Maximum gap near the Fermi level, change in volume per atom and distance to the site's neighbours of indium-doped crystals that contain oxygen

Below are 9 indium-doped crystals that contain oxygen with their maximum gap near the Fermi level, change in volume per atom and distance to the site's neighbours, all computed with PBEsol using Quantum ESPRESSO 7.5.

```
crystal    crystal structure                      defect  max. gap near the Fermi level (eV)  change in volume (%)  mean distance to neighbours (Å)
Y2AlGaO6                  R3  In-doped, cell of 40 atoms                                3.68                  -0.6                             2.23
Ba2HfPbO6             P4/mmm  In-doped, cell of 40 atoms                                1.66                  -0.3                             2.14
MgCuO2                P2_1/m  In-doped, cell of 32 atoms                                0.57                   0.6                             2.12
AlCoO3                   R-3  In-doped, cell of 40 atoms                                1.20                   2.7                             2.11
MgZnGe2O6                 R3  In-doped, cell of 40 atoms                                2.64                   3.1                             2.10
MgZn7O8                 P3m1  In-doped, cell of 48 atoms                                0.44                   1.7                             2.09
GeO2                P4_2/mnm  In-doped, cell of 24 atoms                                1.44                   5.1                             2.08
SiGeO4                I4_1md  In-doped, cell of 36 atoms                                2.91                   3.4                             2.04
HfSi2SnO8              I-4m2  In-doped, cell of 36 atoms                                2.44                   3.9                             1.96
```

A larger distance to the site's neighbours generally goes with a smaller change in volume per atom here, though not in every case. Not every pair fits. Although the distance to the site's neighbours of In-doped AlCoO3 is larger than that of In-doped MgZn7O8 (2.11 Å, 2.09 Å), its change in volume per atom, 2.7 %, is larger than the 1.7 % of In-doped MgZn7O8. Close in distance to the site's neighbours (2.09 Å, 2.08 Å), In-doped MgZn7O8 and In-doped GeO2 are clearly apart in change in volume per atom (1.7 %, 5.1 %).